Films with (11-20) faces: electron affinity and ionisation energy

Calculated here with rev-vdW-DF2 in CP2K: electron affinity and ionisation energy of 6 films with (11-20) faces, one row per crystal. No relaxation was part of these runs. The structures had already been relaxed with r2SCAN.

| crystal | crystal structure | film | electron affinity (eV) | ionisation energy (eV) |
|---|---|---|---|---|
| AlBN2(11-20) | R3m | 5.7 Å | 2.843 | 5.52 |
| Sc3AlN4(11-20) | R-3m | 4.7 Å | 3.574 | 3.64 |
| Ge3Sn2Te4Se(11-20) | R3m | 8.5 Å | 4.176 | 4.85 |
| In5As4P(11-20) | R3m | 8.6 Å | 4.213 | 5.07 |
| Si3Ge2C(11-20) | P3m1 | 3.6 Å | 4.385 | 5.01 |
| Ga2In2AsN3(11-20) | R3m | 7.1 Å | 4.771 | 5.11 |

At the top of the range sits Ga2In2AsN3(11-20), with an electron affinity of 4.771 eV. AlBN2(11-20) is at the bottom with 2.843 eV. No clear relation between ionisation energy and electron affinity shows up in this table.